Calculated distance to the site's neighbours and change in volume per atom of niobium-doped crystals that contain selenium

Below are 7 niobium-doped crystals that contain selenium with their distance to the site's neighbours and change in volume per atom, as calculated using the unnamed plane-wave code with r2SCAN+rVV10.

```
crystal     crystal structure                      defect  mean distance to neighbours (Å)  change in volume (%)
PbSe                rock salt  Nb-doped, cell of 54 atoms                           2.7731                  -1.3
InSe                      R3m  Nb-doped, cell of 28 atoms                           2.6748                  -3.0
WMoSe4                  P-6m2  Nb-doped, cell of 24 atoms                           2.5636                   0.0
GaCuSe2                 I-42d  Nb-doped, cell of 40 atoms                           2.4892                   2.0
Cu2ZnSnSe4              I-42m  Nb-doped, cell of 40 atoms                           2.4852                  -0.6
HfTaSeS3                 P3m1  Nb-doped, cell of 24 atoms                           2.4839                  -2.0
Bi2SeO2                I4/mmm  Nb-doped, cell of 25 atoms                           2.1052                  -2.1
```

Of all entries, Nb-doped GaCuSe2 has the largest change in volume per atom at 2.0 %, while Nb-doped InSe has the smallest at -3.0 %. Distance to the site's neighbours and change in volume per atom do not appear to be related in any clear way here. Close in distance to the site's neighbours (2.4892 Å vs. 2.4852 Å), Nb-doped GaCuSe2 and Nb-doped Cu2ZnSnSe4 still differ clearly in change in volume per atom: 2.0 % against -0.6 %.